The table lists the minimum direct gaps of 11 crystals that contain selenium, calculated with SCAN in VASP 6.6.1. Structural relaxation was carried out earlier with a separate method, r2SCAN. The mean atomic mass in the table is not a result of the calculations. It follows directly from the chemical formula.

\begin{tabular}{lrrr}
\hline
crystal & structure & mean atomic mass (u) & minimum direct gap (eV) \\
\hline
NaHSeO4 & P2\_1/c & 23.9 & 4.2 \\
Zn3Cd3Se2S4 & P3m1 & 68.3 & 1.6 \\
SiGeSnSe6 & Cc & 77.0 & 1.6 \\
Zn5TeSeS3 & Imm2 & 63.0 & 1.6 \\
InTlSe2 & I4/mcm & 119.3 & 1.0 \\
Ag3PSe4 & Pmn2\_1 & 83.8 & 0.9 \\
Pb4Te3Se & C2/m & 161.3 & 0.9 \\
Cd3SeS2 & P-3m1 & 80.1 & 0.8 \\
Cd2TeSe & P-4m2 & 107.8 & 0.8 \\
PbSe & rock salt & 143.1 & 0.6 \\
Zn3Hg3Se2S4 & P3m1 & 90.3 & 0.5 \\
\hline
\end{tabular}

The minimum direct gap mostly decreases as the mean atomic mass increases, so a higher mean atomic mass usually means a smaller minimum direct gap. A departure from this pattern appears for Pb4Te3Se and Zn3Hg3Se2S4. The mean atomic mass is higher for Pb4Te3Se (161.3 u) than for Zn3Hg3Se2S4 (90.3 u), yet the minimum direct gap is larger for Pb4Te3Se (0.9 eV) than for Zn3Hg3Se2S4 (0.5 eV).